**Results for crystals that contain manganese: density and Young's modulus**

The table lists the calculated density and Young's modulus of 7 crystals that contain manganese. All values were obtained with PET-OMat-S in UPET.

```
crystal	structure	density (g/cm³)	Young's modulus (GPa)
MnFe6Pt	Cmmm	10.1	175.95
Mn2NiPt	Pmmm	11.1	148.66
Mn4AlInC2	P-6m2	6.8	215.60
Mn3FeNi7Pt5	P2	12.9	229.85
MnCoNi2	Pmmm	8.4	184.42
Mn2NiAuAs2	R3m	8.2	57.34
Mn2Fe3Pd7	Fmmm	9.7	140.04
```

Of the crystals listed, Mn3FeNi7Pt5 has the highest density (12.9 g/cm³) and Mn4AlInC2 the lowest density (6.8 g/cm³). A systematic dependence of the density on the Young's modulus cannot be identified from these data. Among the crystals in the table, 3 contain platinum. Their mean density is 11.4 g/cm³, while that of the others is 8.3 g/cm³. It should be kept in mind that these calculations give no indication of whether all of the crystals can be prepared. Some of them exist only on paper.